The table gives calculated values of the formation energy, effective electron mass, mean nearest-neighbour distance and effective hole mass for 8 crystals of space group C2/m. The calculations were done in VASP with PBEsol.

```json
[
  {"crystal": "WPb2O5", "formation energy (eV/atom)": -1.74, "electron mass (mₑ)": 1.075, "mean nearest-neighbour distance (Å)": 1.9858, "hole mass (mₑ)": 2.0},
  {"crystal": "Na2Al3AgO6", "formation energy (eV/atom)": -2.37, "electron mass (mₑ)": 0.368, "mean nearest-neighbour distance (Å)": 2.0536, "hole mass (mₑ)": 1.1},
  {"crystal": "In2Ge2O7", "formation energy (eV/atom)": -1.72, "electron mass (mₑ)": 0.235, "mean nearest-neighbour distance (Å)": 1.8228, "hole mass (mₑ)": 1.2},
  {"crystal": "KHgSe", "formation energy (eV/atom)": -0.69, "electron mass (mₑ)": 0.240, "mean nearest-neighbour distance (Å)": 2.9260, "hole mass (mₑ)": 1.1},
  {"crystal": "Li3Cu2Cl5", "formation energy (eV/atom)": -1.24, "electron mass (mₑ)": 0.516, "mean nearest-neighbour distance (Å)": 2.3060, "hole mass (mₑ)": 2.5},
  {"crystal": "HfTiSn2O8", "formation energy (eV/atom)": -2.57, "electron mass (mₑ)": 0.510, "mean nearest-neighbour distance (Å)": 2.0042, "hole mass (mₑ)": 1.7},
  {"crystal": "KTlO", "formation energy (eV/atom)": -1.01, "electron mass (mₑ)": 0.385, "mean nearest-neighbour distance (Å)": 2.4478, "hole mass (mₑ)": 1.5},
  {"crystal": "Mg3ZnW4N8", "formation energy (eV/atom)": -0.92, "electron mass (mₑ)": 0.696, "mean nearest-neighbour distance (Å)": 2.1252, "hole mass (mₑ)": 0.4}
]
```

The highest formation energy is found for KHgSe and the lowest for HfTiSn2O8, with values of −0.69 eV/atom and −2.57 eV/atom. On the whole, the formation energy tends to be higher where the mean nearest-neighbour distance is larger. Na2Al3AgO6 departs from this tendency: its mean nearest-neighbour distance is larger than that of In2Ge2O7 (2.0536 Å against 1.8228 Å), yet its formation energy is lower (−2.37 eV/atom against −1.72 eV/atom). Although the mean nearest-neighbour distance of WPb2O5 (1.9858 Å) is almost equal to that of HfTiSn2O8 (2.0042 Å), the formation energy differs clearly: −1.74 eV/atom against −2.57 eV/atom.